Elastic constant C11 and formation energy of crystals of space group P6/mmm

The values in the table were obtained from PET-OMAD-S calculations in UPET 0.3.1 and cover the elastic constant C11 and formation energy of 8 crystals of space group P6/mmm.

| crystal | C11 (GPa) | formation energy (eV/atom) |
|---|---|---|
| Na2Tl | 32 | -0.09 |
| LaIn3Si2 | 62 | 0.02 |
| NaZn2 | 85 | 0.09 |
| KYCu10 | 143 | 0.04 |
| KYAu10 | 159 | -0.25 |
| NbMoB4 | 530 | -0.55 |
| HfNb3B8 | 545 | -0.86 |
| TiNbB4 | 581 | -0.97 |

Of the crystals in the table, TiNbB4 had the highest elastic constant C11, at 581 GPa, and Na2Tl the lowest elastic constant C11, at 32 GPa. Crystals with a higher elastic constant C11 mostly had a lower formation energy. Comparing NaZn2 with Na2Tl went against the tendency: the elastic constant C11 of NaZn2 was higher (85 GPa against 32 GPa), yet its formation energy was higher (0.09 eV/atom against -0.09 eV/atom).